### Values of mean nearest-neighbour distance, density of states near the Fermi level and work function across films with (100) faces

For 14 films with (100) faces, the mean nearest-neighbour distance, density of states near the Fermi level and work function were calculated with r2SCAN using VASP 6.6.1 and are given below.

| crystal | crystal structure | film | mean nearest-neighbour distance (Å) | DOS within 0.2 eV of the Fermi level (states/eV per atom) | work function (eV) |
|---|---|---|---|---|---|
| Ti2SiGe(100) | C2/m | 8.7 Å | 2.625 | 0.63 | 3.7 |
| TaW(100) | Cmmm | 6.4 Å | 2.645 | 1.36 | 4.0 |
| CaPd2Ge2(100) | I4/mmm | 4.3 Å | 2.546 | 0.68 | 4.0 |
| TiNbSi3Ge(100) | C2 | 8.4 Å | 2.543 | 0.48 | 4.3 |
| TaNbSe8(100) | P422 | 5.9 Å | 2.411 | 0.27 | 4.3 |
| LaPd2Sb2(100) | P4/nmm | 4.6 Å | 2.737 | 0.52 | 4.3 |
| NiRuSiGe(100) | P2_1 | 9.3 Å | 2.348 | 0.53 | 4.4 |
| MoAs2(100) | C2/m | 7.9 Å | 2.564 | 0.62 | 4.6 |
| HfCoNiSi2(100) | P4/nmm | 5.5 Å | 2.305 | 0.88 | 4.6 |
| NiSi(100) | Pmmn | 4.4 Å | 2.299 | 0.32 | 4.7 |
| CuPt(100) | C2/m | 10.6 Å | 2.563 | 0.79 | 4.7 |
| PdPtSi(100) | I-4m2 | 8.1 Å | 2.421 | 0.40 | 5.0 |
| RuB2(100) | Pmmn | 5.7 Å | 1.852 | 0.33 | 5.1 |
| CrO2(100) | P4_2/mnm | 4.4 Å | 1.801 | 0.20 | 6.3 |

A larger work function mostly goes with a smaller mean nearest-neighbour distance. CuPt(100) departs from this trend: its work function of 4.7 eV exceeds the 4.3 eV of TaNbSe8(100), yet its mean nearest-neighbour distance of 2.563 Å is larger than the 2.411 Å of TaNbSe8(100). PdPtSi(100) and RuB2(100) have nearly the same work function (5.0 eV and 5.1 eV) but clearly different mean nearest-neighbour distances (2.421 Å and 1.852 Å).